Films that contain tungsten: work function and density of states near the Fermi level

Listed below are 17 films that contain tungsten with their work function and density of states near the Fermi level, as computed with r2SCAN in VASP 6.6.1. Before these calculations, the structures had been relaxed with PBE.

```
crystal	crystal structure	film	work function (eV)	DOS within 0.2 eV of the Fermi level (states/eV per atom)
W2MoSi6(001)	Immm	9.7 Å	4.98	0.48
NbW(010)	Cmmm	15.9 Å	4.64	0.77
ZrWN2(11-20)	P-6m2	7.3 Å	2.77	0.29
W2Mo(010)	Cmmm	14.3 Å	3.93	0.84
NbW2Mo2(010)	Cm	6.8 Å	4.74	0.94
Ta3V2WC6(11-20)	–	9 Å, W at the surface	4.46	0.41
TaW2(10-10)	P-3m1	15.8 Å	4.22	0.67
NbWO4(100)	Cmmm	3.5 Å	6.13	0.54
AgW2(11-20)	CdI2 type	6.9 Å	4.89	0.84
WMoN2(100)	Imm2	4.3 Å	4.24	0.66
WSi2(001)	I4/mmm	15.7 Å	4.66	0.27
WMo3(0001)	R-3m	3.7 Å	4.08	1.36
IrWO4(100)	Cmmm	6.6 Å	6.01	0.54
ZrWSi2(010)	–	10 Å, Zr at the surface	3.46	0.62
WMoSi2Ge2(110)	P4mm	9.3 Å	4.31	0.56
W3Mo(0001)	R-3m	3.7 Å	4.06	0.89
IrW(001)	Pmma	9.7 Å	5.15	0.82
```

- WMo3(0001) has the highest density of states near the Fermi level in the table, 1.36 states/eV per atom. The lowest value, 0.27 states/eV per atom, belongs to WSi2(001).
- In this table the work function and the density of states near the Fermi level show no clear relation.
- The mean density of states near the Fermi level is 0.48 states/eV per atom for the 4 crystals that contain silicon and 0.74 states/eV per atom for the rest.